The table that follows gathers 7 crystals of space group Cmmm together with their effective electron mass and effective hole mass. The values are not measured but calculated, with r2SCAN as implemented in VASP 6.6.1. I did not relax the structures with the method used for the properties but beforehand, with PBE. Note that only the mean atomic mass is not calculated here: it is determined by the formula.

| crystal | electron mass (mₑ) | mean atomic mass (u) | hole mass (mₑ) |
|---|---|---|---|
| TiSiO4 | 0.9 | 23 | 1.865 |
| Li4BrCl3 | 0.5 | 27 | 0.928 |
| Na6BrCl5 | 0.4 | 33 | 1.397 |
| YSc6InN8 | 0.3 | 37 | 0.415 |
| NbGaO4 | 0.6 | 38 | 1.847 |
| HfSiO4 | 0.5 | 45 | 1.717 |
| Ba2I2O | 0.6 | 109 | 0.652 |

The effective electron mass ranges from 0.3 mₑ for YSc6InN8 to 0.9 mₑ for TiSiO4. By and large, effective hole mass and effective electron mass move in the same direction in this table. A counterexample: Na6BrCl5 (effective hole mass 1.397 mₑ, effective electron mass 0.4 mₑ) and Ba2I2O (effective hole mass 0.652 mₑ, effective electron mass 0.6 mₑ). The effective hole mass of Na6BrCl5 is larger, yet its effective electron mass is smaller. Averaged over the 4 crystals that contain oxygen, the effective electron mass is 0.7 mₑ. For the remaining crystals the mean is 0.4 mₑ. I find TiSiO4 and NbGaO4 almost equal in effective hole mass (1.865 mₑ and 1.847 mₑ), yet far apart in effective electron mass (0.9 mₑ and 0.6 mₑ).